This table covers 10 crystals that contain lithium. It shows net spin moments per atom. These were computed with PBEsol, using CP2K 2026.2. Geometry: relaxed with r2SCAN before the calculations shown here. Mean atomic mass comes from the formula alone. No calculation is needed.

```
crystal	mean atomic mass (u)	net moment per atom (μB)
Li3PdOs3O8 (R-3m)	55.06	0.006
LiHf2FeO6 (Amm2)	51.58	0.500
Li3PdRu3O8 (R-3m)	37.23	0.000
LiCu2F6 (P321)	27.56	0.333
Li2Mn3GaO8 (R-3m)	26.89	0.571
LiV2O4 (spinel)	24.69	0.396
LiV2O5 (Pmmn)	23.60	0.125
Li2CuO2 (Immm)	21.88	0.200
Li2MnN2 (P-3m1)	19.37	0.600
Li4VCO6 (C2)	15.56	0.083
```

The largest net spin moment per atom in the table belongs to Li2MnN2. The smallest belongs to Li3PdRu3O8. In this table, mean atomic mass and net spin moment per atom show no clear relation. A caveat: calculations of this kind cannot tell us if every crystal here can be made. Some are known only on paper.